Results for crystals of space group Immm: mean nearest-neighbour distance and longitudinal speed of sound

This page gives calculated mean nearest-neighbour distance and longitudinal speed of sound for 16 crystals of space group Immm. The calculations were done in UPET at the PET-OMAD-S level.

| crystal | mean nearest-neighbour distance (Å) | longitudinal speed of sound (km/s) |
|---|---|---|
| ZrHf2C3 | 2.3071 | 6.28 |
| SiSn3O8 | 1.9025 | 7.08 |
| Ta2SiGe | 2.5771 | 4.66 |
| WMo3Si8 | 2.5900 | 7.62 |
| Ag5Br2Cl3 | 2.7295 | 3.24 |
| WSi3O8 | 1.8035 | 8.86 |
| Ta2GeC | 2.2593 | 4.70 |
| ZrTa2C3 | 2.2294 | 6.39 |
| Ta3NbSiC3 | 2.2276 | 5.89 |
| SiGe3O8 | 1.8306 | 8.58 |
| Al8RuOs3 | 2.5928 | 6.12 |
| InTe | 2.8877 | 3.31 |
| Ta6VC7 | 2.1833 | 6.17 |
| Si3SnO8 | 1.8032 | 9.37 |
| Li9Bi2Sb | 2.8337 | 3.48 |
| Na2PtS2 | 2.5954 | 3.30 |

On the whole, the longitudinal speed of sound and the mean nearest-neighbour distance move in opposite directions: a higher longitudinal speed of sound tends to come with a smaller mean nearest-neighbour distance. The trend breaks for WMo3Si8 and Ta3NbSiC3. WMo3Si8 has a longitudinal speed of sound of 7.62 km/s and Ta3NbSiC3 one of 5.89 km/s, yet the mean nearest-neighbour distance is 2.5900 Å for WMo3Si8 and 2.2276 Å for Ta3NbSiC3, so larger for WMo3Si8. Of all crystals in the table, InTe has the largest mean nearest-neighbour distance (2.8877 Å) and Si3SnO8 the smallest mean nearest-neighbour distance (1.8032 Å).